I ran PBE calculations in ABINIT for 11 crystals of three elements and collected their minimum direct gap and formation energy in the table below. The mean atomic mass column comes straight from the formula, not from the calculations.

```
crystal  structure  minimum direct gap (eV)  formation energy (eV/atom)  mean atomic mass (u)
Zr2GeO6         C2                    4.652                     -2.6420                  39.0
Al2AsP          Cm                    1.750                     -0.5591                  40.0
HfTiO4        Pmma                    3.803                     -3.1286                  48.4
Li2MgI4      P-42m                    3.636                     -1.2650                  78.0
SiCO4           C2                    4.740                     -1.8669                  17.3
Sr2BrN        R-3m                    1.978                     -1.3453                  67.3
CsNbO3         R3m                    3.734                     -2.3197                  54.8
Hf3GeO8       C2/m                    2.329                     -2.9390                  61.3
MgSiO3         R3c                    5.197                     -2.5669                  20.1
ZnGeO2      Pmn2_1                    2.010                     -1.1213                  42.5
BNO2          Pmm2                    0.347                     -0.6380                  14.2
```

On the whole, the formation energy is lower where the minimum direct gap is larger. An exception is SiCO4: its minimum direct gap is larger than that of Hf3GeO8 (4.740 eV against 2.329 eV), yet its formation energy is higher (-1.8669 eV/atom against -2.9390 eV/atom). Al2AsP has the highest formation energy in the table, -0.5591 eV/atom, and HfTiO4 has the lowest formation energy, -3.1286 eV/atom.